### Calculated lattice parameter a and density of crystals of space group I-42d

Using SIESTA with vdW-DF-C09, we calculated the lattice parameter a and density of 10 crystals of space group I-42d. The table summarizes the values. The mean atomic mass column follows from the chemical formula and does not depend on the calculations.

| crystal | a (Å) | mean atomic mass (u) | density (g/cm³) |
|---|---|---|---|
| CaTiN2 | 5.44 | 29.0 | 3.47 |
| CaGeN2 | 5.50 | 35.2 | 4.47 |
| CdGeP2 | 5.76 | 61.7 | 4.51 |
| GaCuSe2 | 5.64 | 72.8 | 5.41 |
| CdGeAs2 | 6.01 | 83.7 | 5.40 |
| GaAgSe2 | 6.04 | 83.9 | 5.51 |
| AlCuTe2 | 6.07 | 86.4 | 5.16 |
| GaAgTe2 | 6.37 | 108.2 | 5.80 |
| InCuTe2 | 6.25 | 108.4 | 5.88 |
| AgInTe2 | 6.49 | 119.5 | 5.85 |

The mean atomic mass and the lattice parameter a mostly move in the same direction. A crystal with a higher mean atomic mass usually also has a larger lattice parameter a. Comparing GaCuSe2 with CdGeP2 shows an exception. The mean atomic mass of GaCuSe2 is higher (72.8 u against 61.7 u), while its lattice parameter a is smaller (5.64 Å against 5.76 Å). The mean lattice parameter a is 6.29 Å for the 4 crystals that contain tellurium, and 5.73 Å for all the others.